The table below lists the density, maximum zone-centre phonon frequency without LO shift and volume per atom of 9 crystals of space group Imm2. All values were calculated with PBE using CP2K 2026.2.

| crystal | density (g/cm³) | max. phonon at Γ, no LO shift (cm⁻¹) | volume per atom (Å³) |
|---|---|---|---|
| GaIn2AsN2 | 6.1 | 533 | 18.36 |
| GeSn3C2 | 5.7 | 617 | 22.11 |
| SiGe9 | 4.8 | 369 | 23.63 |
| TaNbBi2 | 12.1 | 197 | 23.71 |
| GaIn2As2P | 5.0 | 310 | 26.66 |
| AlGa2Sb3 | 4.9 | 306 | 30.32 |
| GaIn2Sb2As | 5.3 | 220 | 32.20 |
| AlGaInSb3 | 4.9 | 306 | 32.38 |
| AlIn2Sb3 | 5.0 | 290 | 34.57 |

Of all entries, the maximum zone-centre phonon frequency without LO shift of GeSn3C2 is the highest, with 617 cm⁻¹. The maximum zone-centre phonon frequency without LO shift of TaNbBi2 is the lowest, with 197 cm⁻¹. The volume per atom and the maximum zone-centre phonon frequency without LO shift are broadly related in the opposite sense, a larger volume per atom usually going with a lower maximum zone-centre phonon frequency without LO shift. The tendency does not hold for AlGaInSb3 and TaNbBi2. Here AlGaInSb3 has the larger volume per atom (32.38 Å³, against 23.71 Å³ for TaNbBi2), but its maximum zone-centre phonon frequency without LO shift, 306 cm⁻¹, is higher than the 197 cm⁻¹ found for TaNbBi2. Calculations of this kind do not show whether all of these crystals can be made, and some of them exist only on paper.